The table below lists the surface energy and mean nearest-neighbour distance of 14 films with (100) faces, calculated with PET-MAD-S 1.6 in UPET 0.3.1.

| crystal | crystal structure | film | surface energy (J/m²) | mean nearest-neighbour distance (Å) |
|---|---|---|---|---|
| ZrBrCl(100) | P4/nmm | 11.6 Å | −0.5 | 2.6024 |
| La3SiI5(100) | P-1 | 7.8 Å | 0.3 | 2.9702 |
| Pb3SeS2(100) | C2/m | 19.3 Å | 0.4 | 2.8571 |
| CuBiSCl2(100) | Cmcm | 6.0 Å | 0.4 | 2.4286 |
| KNi2Se2(100) | I4/mmm | 5.8 Å | 0.4 | 2.4969 |
| Na2Au(100) | I4/mcm | 14.8 Å | 0.4 | 2.9209 |
| Pb6TeSe2S3(100) | C2/m | 6.4 Å | 0.5 | 2.7126 |
| Ga2InSbAs2(100) | Imm2 | 8.4 Å | 0.5 | 2.5105 |
| InCu2Au2Sn(100) | I4mm | 6.0 Å | 0.9 | 2.6537 |
| NiGe(100) | Pnma | 5.3 Å | 1.8 | 2.3083 |
| NbWSi4(100) | C2/m | 16.1 Å | 2.0 | 2.5740 |
| Al5Cu3Ru2(100) | C2/m | 6.1 Å | 2.3 | 2.4668 |
| TaMoN(100) | P4/nmm | 6.2 Å | 3.3 | 2.1027 |
| TiNbB2(100) | Pmn2_1 | 6.2 Å | 3.5 | 2.0289 |

There is a general tendency for the surface energy to fall as the mean nearest-neighbour distance rises, though not in every case. InCu2Au2Sn(100) and CuBiSCl2(100) go against this. The mean nearest-neighbour distance of InCu2Au2Sn(100) is larger (2.6537 Å against 2.4286 Å), but its surface energy is higher than that of CuBiSCl2(100) (0.9 J/m² against 0.4 J/m²). A further case is Na2Au(100) compared with ZrBrCl(100). Their mean nearest-neighbour distance values are 2.9209 Å and 2.6024 Å, so the larger mean nearest-neighbour distance belongs to Na2Au(100), while their surface energy values are 0.4 J/m² and −0.5 J/m², which means the surface energy of Na2Au(100) is higher. TiNbB2(100) has the highest surface energy in the table, 3.5 J/m², and ZrBrCl(100) the lowest, −0.5 J/m².